Debye temperature, elastic constant C11, minimum optical phonon frequency and lattice parameter a for a set of crystals of space group P6/mmm that contain germanium

For 8 crystals of space group P6/mmm that contain germanium we calculated the Debye temperature, elastic constant C11, minimum optical phonon frequency and lattice parameter a with PBEsol, running the unnamed code, and the results are summarised below.

<table>
<tr><th>crystal</th><th>elastic Debye temperature (K)</th><th>C11 (GPa)</th><th>min. optical phonon at Γ (cm⁻¹)</th><th>a (Å)</th></tr>
<tr><td>GaCo3Ge2</td><td>473.49</td><td>293.21</td><td>125.73</td><td>4.9579</td></tr>
<tr><td>Mn3ZnGe2</td><td>424.08</td><td>158.92</td><td>31.85</td><td>5.0165</td></tr>
<tr><td>Mn3Ge2Sn</td><td>449.94</td><td>281.37</td><td>96.46</td><td>5.2229</td></tr>
<tr><td>Mn3Ge2Pb</td><td>397.57</td><td>263.28</td><td>76.78</td><td>5.3053</td></tr>
<tr><td>Mn3CdGe2</td><td>381.28</td><td>171.64</td><td>34.83</td><td>5.3571</td></tr>
<tr><td>GaRu3Ge2</td><td>317.14</td><td>239.29</td><td>−117.34</td><td>5.3647</td></tr>
<tr><td>GaRh3Ge2</td><td>399.10</td><td>280.53</td><td>−118.31</td><td>5.4023</td></tr>
<tr><td>GaIr3Ge2</td><td>329.84</td><td>313.50</td><td>−129.57</td><td>5.4494</td></tr>
</table>

In most cases a crystal with a larger lattice parameter a has a lower minimum optical phonon frequency. One exception is Mn3Ge2Pb, whose lattice parameter a of 5.3053 Å is larger than the 5.0165 Å of Mn3ZnGe2, whilst its minimum optical phonon frequency, 76.78 cm⁻¹, is higher than 31.85 cm⁻¹. Mn3CdGe2 and GaRu3Ge2 are close in lattice parameter a, 5.3571 Å against 5.3647 Å, but not in minimum optical phonon frequency, 34.83 cm⁻¹ against −117.34 cm⁻¹.

Negative entries in the phonon table are imaginary frequencies. They show that the structure is not stable as it stands.